## On the Debye temperature and elastic constant C33 of crystals that contain iron

The table below lists the Debye temperature and elastic constant C33 of 17 crystals that contain iron, as calculated with MACE-MPA-0 in MACE.

```
crystal,structure,elastic Debye temperature (K),C33 (GPa)
Mg3FeS8,R-3,471,121.5
FeSn2,P4/mmm,220,132.7
MgFeCo2,P4/mmm,466,163.7
Fe3Co2Cu7,P-4m2,390,183.1
Fe3CoNiPt,P4mm,377,239.4
FeNiSi4,R-3m,425,241.4
Mn2FeNi4Pt,P4mm,418,246.8
Fe3Ni3Sn2,P-6m2,338,255.6
MnFe2Pd,P-6m2,331,274.3
FeCo3Ni3Pd,P4mm,462,274.7
FeCo3Ni3Pt,P4mm,442,286.6
Fe2Co3Pt3,P4mm,368,289.2
FeCo6Pt7,P4/mmm,369,306.2
La3Al2FeO9,P4/mmm,606,311.2
MnFe2Co,R-3m,356,317.1
Zr2FePt3,R-3m,328,320.8
MnFe3Co2,P-3m1,476,356.8
```

- No crystal in the table exceeded MnFe3Co2 in elastic constant C33 (356.8 GPa), and none fell below Mg3FeS8 (121.5 GPa).
- Knowing the Debye temperature of a crystal in this table gave little indication of its elastic constant C33.
- Although their Debye temperature was almost identical, 471 K for Mg3FeS8 and 462 K for FeCo3Ni3Pd, the two differed clearly in elastic constant C33, with 121.5 GPa against 274.7 GPa.